The following table gives ionisation energy and minimum direct gap for 15 single layers. The values were obtained with rSCAN, as implemented in GPAW 26.7.0. The structures used here had been relaxed with PBEsol in a previous step.

```
crystal  ionisation energy (eV)  minimum direct gap (eV)
YCl3                       8.81                    5.649
InCl3                      8.61                    4.641
CaZnCl4                    8.36                    5.013
CdHgBr4                    7.38                    2.831
HgPbBr4                    7.06                    2.813
CaI2                       7.03                    4.897
MoO2                       6.99                    1.987
CdI2                       6.63                    3.141
PbI2                       6.58                    3.253
TiSeS                      6.51                    1.139
Zr2SeS3                    6.39                    1.093
SnI2                       6.01                    2.692
Al2PBr                     5.03                    1.940
Ge2SeS                     4.46                    1.245
Sn2SeS                     4.43                    1.233
```

Of the crystals listed, YCl3 has the largest minimum direct gap (5.649 eV) and Zr2SeS3 the smallest (1.093 eV). As a tendency, the minimum direct gap is larger for the crystals with a higher ionisation energy. The tendency fails for HgPbBr4 and PbI2. Although HgPbBr4 has the higher ionisation energy, 7.06 eV against 6.58 eV, its minimum direct gap of 2.813 eV is smaller than the 3.253 eV of PbI2. The mean minimum direct gap is 5.101 eV for the 3 crystals that contain chlorine and 2.355 eV for all others. With nearly equal ionisation energy, 7.03 eV for CaI2 and 6.99 eV for MoO2, the two crystals still differ clearly in minimum direct gap, 4.897 eV compared with 1.987 eV.